## Table of refractive index and density for crystals that contain lead

The refractive index and density given here for 18 crystals that contain lead were calculated, with PBE as the method and VASP as the code.

| crystal | long-wavelength refractive index | density (g/cm³) |
|---|---|---|
| Sr3PbF8 (Pm-3m) | 1.57 | 5.0 |
| CaPbF4 (P4/mmm) | 1.67 | 5.6 |
| Cs2HgPbF6 (P4/mmm) | 1.76 | 5.9 |
| PbCl2 (rutile) | 2.01 | 4.5 |
| PbSb2O6 (P-31m) | 2.11 | 6.6 |
| PbBIF4 (F-43m) | 2.17 | 5.6 |
| PbBrCl (P4/nmm) | 2.24 | 5.6 |
| BaSrTiPbO6 (Pmm2) | 2.36 | 6.5 |
| NbInPb2O6 (Amm2) | 2.37 | 7.9 |
| Ba2Zr2TiPbO9 (P3m1) | 2.41 | 6.6 |
| ZrSnPb2O6 (Cm) | 2.41 | 8.1 |
| SnPbO3 (cubic perovskite) | 2.50 | 8.8 |
| ZrTiPb2O6 (I4mm) | 2.53 | 7.7 |
| PbIBr (P4/nmm) | 2.54 | 6.0 |
| HfTiPb2O6 (R3m) | 2.58 | 9.0 |
| PbTiO3 (Amm2) | 2.65 | 7.7 |
| CdPbTeSe (Pmm2) | 2.89 | 5.7 |
| PbTiO3 (I4/mcm) | 2.92 | 8.1 |

- The highest refractive index belongs to PbTiO3 (I4/mcm), at 2.92. The lowest belongs to Sr3PbF8, at 1.57.
- In most cases, the crystal with the higher density also has the higher refractive index.
- An example that does not fit is NbInPb2O6, whose density (7.9 g/cm³) is higher than that of CdPbTeSe (5.7 g/cm³), although its refractive index (2.37) is lower than that of CdPbTeSe (2.89).
- The density barely separates Cs2HgPbF6 and PbIBr, at 5.9 g/cm³ and 6.0 g/cm³. The refractive index does: 1.76 against 2.54.